This table lists the formation energy, bulk modulus and shear modulus of 15 crystals of space group Cm that contain carbon. All values were calculated with SevenNet-0 in SevenNet.

\begin{tabular}{lrrr}
\hline
crystal & formation energy (eV/atom) & bulk modulus (GPa) & shear modulus (GPa) \\
\hline
TaW2CN2 & -0.375 & 330.6 & 114.52 \\
TaNb2C3 & -0.475 & 305.2 & 88.25 \\
TaNb5C3N3 & -0.788 & 296.5 & 112.97 \\
Ti3Ta4C7 & -0.807 & 279.9 & 129.99 \\
Hf2Ti3C2N3 & -1.478 & 258.8 & 131.11 \\
TiMoCN & -0.553 & 237.3 & 51.69 \\
NbSi7C8 & -0.203 & 194.9 & 99.32 \\
ZrTa5Si3C3 & -0.550 & 194.8 & 67.75 \\
TiSiC2 & -0.237 & 192.1 & 60.96 \\
Si5C7 & 0.458 & 174.9 & 98.62 \\
ZrSiC2 & -0.129 & 172.1 & 51.84 \\
SiGeSnC3 & 0.399 & 170.4 & 89.55 \\
Si6Ge4SnC & 0.178 & 69.9 & 25.24 \\
Si10GeSn4C & 0.217 & 63.4 & 23.06 \\
GePb4C3 & 0.689 & 41.6 & 10.75 \\
\hline
\end{tabular}

GePb4C3 has the highest formation energy in the table, at 0.689 eV/atom. The lowest formation energy belongs to Hf2Ti3C2N3, at −1.478 eV/atom. Across the table, a higher bulk modulus tends to go with a lower formation energy. Compare TaW2CN2 with Hf2Ti3C2N3. Although TaW2CN2 has the higher bulk modulus (330.6 GPa, against 258.8 GPa), its formation energy of −0.375 eV/atom is higher than the −1.478 eV/atom of Hf2Ti3C2N3. The 4 crystals that contain germanium have a mean formation energy of 0.371 eV/atom. The others have a mean of −0.467 eV/atom. Keep in mind that these calculations say nothing about whether each crystal can be made. Some have never been made and exist only on paper.